## Maximum shift of a host atom, gap between filled and empty levels and defect formation energy of aluminium vacancies

We calculate the maximum shift of a host atom, gap between filled and empty levels and defect formation energy of 9 aluminium vacancies. We use r2SCAN+D3(BJ)-ATM and run the calculations in the unnamed plane-wave code. The table below shows the results.

```
crystal     crystal structure                                      defect  max. shift of a host atom (Å)  gap between filled and empty levels (eV)  defect formation energy (eV)
AlP                  wurtzite                Al vacancy, cell of 47 atoms                            0.0                                     0.443                         4.050
ScAlN2                   C2/m  Al vacancy (site 2 of 2), cell of 23 atoms                            0.2                                     0.000                         8.362
Al3Ga2InN6                 Pm  Al vacancy (site 2 of 3), cell of 23 atoms                            0.3                                     0.215                         8.993
AlN                  wurtzite                Al vacancy, cell of 35 atoms                            0.2                                     0.611                         9.758
ScAl3O6                    R3  Al vacancy (site 2 of 3), cell of 39 atoms                            0.2                                     0.115                        12.785
Al2Ga2SnO8               C2/m                Al vacancy, cell of 38 atoms                            0.3                                     0.565                        13.242
AlInO3                    R3c                Al vacancy, cell of 39 atoms                            0.4                                     0.031                        13.258
Sc2AlInO6                  R3                Al vacancy, cell of 39 atoms                            0.3                                     0.399                        13.345
Al2O3                    C2/m  Al vacancy (6-fold site), cell of 29 atoms                            0.4                                     0.299                        13.488
```

The maximum shift of a host atom neither rises nor falls in any clear way with the gap between filled and empty levels here. The gap between filled and empty levels ranges from 0.000 eV for the Al vacancy in ScAlN2 to 0.611 eV for the Al vacancy in AlN. All defects here are neutral, and we take their energies for atoms exchanged with the pure elements.